We calculated the layer spacing, mean nearest-neighbour distance and energy above the bulk of 6 sheets that contain tellurium. The method was PBE+D3, and the runs were done in VASP.

| crystal | form | layer spacing (Å) | mean nearest-neighbour distance (Å) | energy above the bulk (J/m²) |
|---|---|---|---|---|
| Cu2TeS | 2 layers | 5.590 | 2.3764 | 0.81 |
| Sb2TeSe2 | 3 layers | 9.772 | 2.9219 | 0.39 |
| BiTeCl | 4 layers | 6.277 | 2.9828 | 0.37 |
| BiSbTe3 | 3 layers | 10.117 | 3.0745 | 0.37 |
| Bi2Te3 | 2 layers | 10.194 | 3.1125 | 0.36 |
| Bi2Te2Se | 3 layers | 10.093 | 3.0682 | 0.34 |

In the table, Bi2Te3 has the largest layer spacing. That value is 10.194 Å. At the other end sits Cu2TeS, with 5.590 Å. The layer spacing and the mean nearest-neighbour distance tend to move together. A larger layer spacing usually comes with a larger mean nearest-neighbour distance. There can be exceptions. Compare Sb2TeSe2 with BiTeCl. The layer spacing is 9.772 Å for Sb2TeSe2 and 6.277 Å for BiTeCl. The mean nearest-neighbour distance is 2.9219 Å for Sb2TeSe2 and 2.9828 Å for BiTeCl. So here the trend breaks, since the mean nearest-neighbour distance of Sb2TeSe2 is smaller.